In the table below are the mean nearest-neighbour distance and maximum zone-centre phonon frequency without LO shift of 14 crystals of space group P4_2/mnm. These values were not taken from elsewhere but calculated by us with r2SCAN in VASP.

```
crystal	mean nearest-neighbour distance (Å)	max. phonon at Γ, no LO shift (cm⁻¹)
Ge	2.4572	295
TiSe2	2.4933	313
AlSb	2.6635	333
InP	2.5356	348
AlAs	2.4404	379
GaP	2.3410	400
AlP	2.3522	468
CdO	2.1730	500
TaO2	2.0059	710
GaN	1.9202	750
SnO2	2.0615	765
TiO2	1.9513	815
AlN	1.8622	835
BeO	1.6143	989
```

The maximum zone-centre phonon frequency without LO shift ranges from 295 cm⁻¹ for Ge up to 989 cm⁻¹ for BeO. As the mean nearest-neighbour distance becomes larger, the maximum zone-centre phonon frequency without LO shift generally becomes lower, though a few crystals may depart from this pattern. Against this trend, AlSb combines a larger mean nearest-neighbour distance than Ge (2.6635 Å versus 2.4572 Å) with a maximum zone-centre phonon frequency without LO shift that is higher (333 cm⁻¹ versus 295 cm⁻¹). If we group together the 5 crystals that contain oxygen, their mean maximum zone-centre phonon frequency without LO shift comes to 756 cm⁻¹, while the other crystals average 458 cm⁻¹. Along AlP 468 cm⁻¹, GaP 400 cm⁻¹, InP 348 cm⁻¹, where only one element is replaced by the next one down its group, each step brings a drop in the maximum zone-centre phonon frequency without LO shift.